### Crystals that contain lithium: calculated volume per atom, density of states near the Fermi level and formation energy

The table below lists the volume per atom, density of states near the Fermi level and formation energy of 13 crystals that contain lithium, calculated with PBEsol in GPAW.

```
crystal            volume per atom (Å³)  DOS within 0.2 eV of the Fermi level (states/eV per atom)  formation energy (eV/atom)
Li3Al2Sb2 (C2/m)                  20.84                                                      0.272                      −0.089
CaLiZn2 (F-43m)                   18.34                                                      0.591                      −0.120
LiAl7 (P-6m2)                     16.35                                                      0.379                       0.000
Li2AlCuAs2 (R3m)                  16.74                                                      0.068                      −0.428
LiIr (WC type)                    13.24                                                      0.623                      −0.155
LiCuRhBi (F-43m)                  15.80                                                      0.589                      −0.069
Li2InCd (F-43m)                   18.37                                                      0.251                      −0.327
LiZn (R-3m)                       14.40                                                      0.334                      −0.080
CaLiIn2 (F-43m)                   23.05                                                      0.553                      −0.317
Li2Cl3 (R-3c)                     18.49                                                      1.108                      −1.302
Li3PtSn4 (P2/m)                   21.32                                                      0.396                      −0.285
Li2InAg (F-43m)                   17.03                                                      0.317                      −0.318
LiScZn4Ge4 (P4mm)                 17.67                                                      0.329                      −0.140
```

No clear trend connects the formation energy with the density of states near the Fermi level among these crystals. The highest density of states near the Fermi level in the table belongs to Li2Cl3 (1.108 states/eV per atom), the lowest to Li2AlCuAs2 (0.068 states/eV per atom).